Here we summarize SevenNet-l3i5 calculations in SevenNet 0.13.0 of the mean nearest-neighbour distance and surface energy for 11 films with (110) faces.

\begin{tabular}{lrrrr}
\hline
crystal & crystal structure & film & mean nearest-neighbour distance (Å) & surface energy (J/m²) \\
\hline
PbS(110) & rock salt & 12.5 Å & 2.7774 & 0.25 \\
AlSb(110) & zinc blende & 8.7 Å & 2.6622 & 0.48 \\
YScInN3(110) & I4mm & 7.0 Å & 2.2661 & 0.77 \\
YAl(110) & CsCl type & 12.6 Å & 3.1088 & 0.87 \\
CoNiPd2(110) & Pmm2 & 10.6 Å & 2.5020 & 1.28 \\
CoNiSi4(110) & I4\_1/amd & 7.6 Å & 2.3163 & 1.36 \\
Fe(110) & bcc & 9.8 Å & 2.4423 & 1.52 \\
WMoSi4(110) & P4/mmm & 6.8 Å & 2.5382 & 1.68 \\
AlCo(110) & CsCl type & 12.0 Å & 2.4312 & 1.82 \\
WMo2(110) & I4/mmm & 4.4 Å & 2.6570 & 2.52 \\
TaW3(110) & Fm-3m & 4.5 Å & 2.6723 & 2.96 \\
\hline
\end{tabular}

Sorting the crystals by mean nearest-neighbour distance does not put them in any recognizable order of surface energy. A similar mean nearest-neighbour distance does not mean a similar surface energy. For AlSb(110) and TaW3(110) the mean nearest-neighbour distance is 2.6622 Å and 2.6723 Å, but the surface energy is 0.48 J/m² and 2.96 J/m².